## Films that contain lead and their electron affinity, surface energy and band gap

For 8 films that contain lead, the table gives the electron affinity, surface energy and band gap. These values come from calculations with PBE, carried out in CP2K.

| crystal | crystal structure | film | electron affinity (eV) | surface energy (J/m²) | band gap (eV) |
|---|---|---|---|---|---|
| SnPbTe2(11-20) | R-3m | 4.6 Å | 3.72 | 0.2 | 0.988 |
| SrPbF4(11-20) | R-3m | 8.4 Å | 1.46 | 0.4 | 4.887 |
| Pb5SeS4(010) | C2/m | 8.6 Å | 3.29 | 0.3 | 1.288 |
| GePb(110) | zinc blende | 4.6 Å | 4.14 | 0.4 | 0.337 |
| Ba2PbO4(001) | I4/mmm | 13.4 Å | 2.67 | 0.5 | 1.231 |
| Sn4PbTe4Se(100) | I4mm | 6.8 Å | 4.12 | 0.3 | 0.239 |
| Pb6Te2SeS3(100) | C2/m | 19.8 Å | 3.92 | 0.4 | 0.386 |
| PbS(110) | rock salt | 12.7 Å | 3.40 | 0.3 | 1.141 |

The largest electron affinity in the table belongs to GePb(110), at 4.14 eV, and the smallest to SrPbF4(11-20), at 1.46 eV. The band gap and the electron affinity tend to run against each other. Where the band gap is larger, the electron affinity is mostly smaller.

One exception is Pb5SeS4(010) compared with Ba2PbO4(001). Although the band gap of Pb5SeS4(010) is larger, at 1.288 eV against 1.231 eV, its electron affinity of 3.29 eV is larger than the 2.67 eV of Ba2PbO4(001). Among the crystals, 3 contain tellurium. Their mean electron affinity is 3.92 eV, whereas that of the others is 2.99 eV.